The gap between filled and empty levels and defect formation energy of 7 selenium vacancies were computed with CP2K 2026.2, using PBE+D3(BJ), and are shown in the following table.

| crystal | crystal structure | defect | gap between filled and empty levels (eV) | defect formation energy (eV) |
|---|---|---|---|---|
| Al3Ga5Se8 | P3m1 | Se vacancy (site 6 of 8), cell of 47 atoms | 0.64 | 2.851 |
| Ga4TeSe2S | P3m1 | Se vacancy (site 1 of 2), cell of 31 atoms | 0.00 | 3.030 |
| Sn2Se3S | P3m1 | Se vacancy (site 2 of 3), cell of 23 atoms | 0.04 | 1.255 |
| As4Se3S3 | – | Se vacancy (site 3 of 3), sheet, cell of 29 atoms | 0.99 | 1.288 |
| Ga8Se7S | P3m1 | Se vacancy (site 3 of 7), cell of 47 atoms | 0.44 | 2.791 |
| Ga8Se5S3 | Cm | Se vacancy (site 2 of 5), cell of 31 atoms | 0.33 | 2.799 |
| GeSn2Se6 | C2/m | Se vacancy (next to 1 Ge and 2 Sn), cell of 26 atoms | 0.00 | 0.972 |

In this table, the gap between filled and empty levels and the defect formation energy show no clear relation.

The defects are neutral, and their energies are for atoms exchanged with the pure elements.